# Volume per atom, density and formation energy of crystals that contain tellurium

What follows is a table of 15 crystals that contain tellurium with their volume per atom, density and formation energy. None of the values is measured. All were calculated at the LDA level using CP2K.

\begin{tabular}{lrrrr}
\hline
crystal & structure & volume per atom (Å³) & density (g/cm³) & formation energy (eV/atom) \\
\hline
Mg3TeSe2 & P3m1 & 28.159 & 3.5 & -1.03 \\
Cd4TeSe2S & Pm & 28.123 & 5.7 & -0.50 \\
Sn2Pb6TeSe7 & Pm & 27.312 & 8.2 & -0.46 \\
TiSn3Te4S4 & R3m & 26.609 & 5.4 & -0.45 \\
In8Te3Se3S2 & P3m1 & 29.770 & 5.6 & -0.43 \\
MoTeSe & Pm & 22.626 & 7.4 & -0.36 \\
Sn4TeSe2S & Pmmm & 26.110 & 6.3 & -0.36 \\
Sc2GeTe4 & R-3m & 28.596 & 5.6 & -0.31 \\
Bi2Sb4Te3Se6 & C2/m & 27.911 & 7.0 & -0.19 \\
Ga2Sb2Te3Se3 & C2/m & 26.656 & 6.2 & -0.18 \\
Bi2Sb2Te5Se & Pm & 31.396 & 7.3 & -0.17 \\
SnAs2Te2Se2 & R3m & 25.175 & 6.4 & -0.14 \\
MnCdTe2 & R3m & 31.527 & 5.6 & -0.12 \\
ZnNiAs2Te2 & Pmn2\_1 & 24.038 & 6.1 & -0.02 \\
GeTe & wurtzite & 32.156 & 5.2 & 0.13 \\
\hline
\end{tabular}

The volume per atom and the formation energy do not appear to be connected in any evident way here. A close match in volume per atom does not guarantee one in formation energy. Mg3TeSe2 and Bi2Sb4Te3Se6, at 28.159 Å³ and 27.911 Å³, have formation energies of -1.03 eV/atom and -0.19 eV/atom. The highest formation energy in the table belongs to GeTe, at 0.13 eV/atom, and the lowest to Mg3TeSe2, at -1.03 eV/atom.

As a rule, LDA gives volumes a little smaller than measurement, so the densities it gives are a little too high.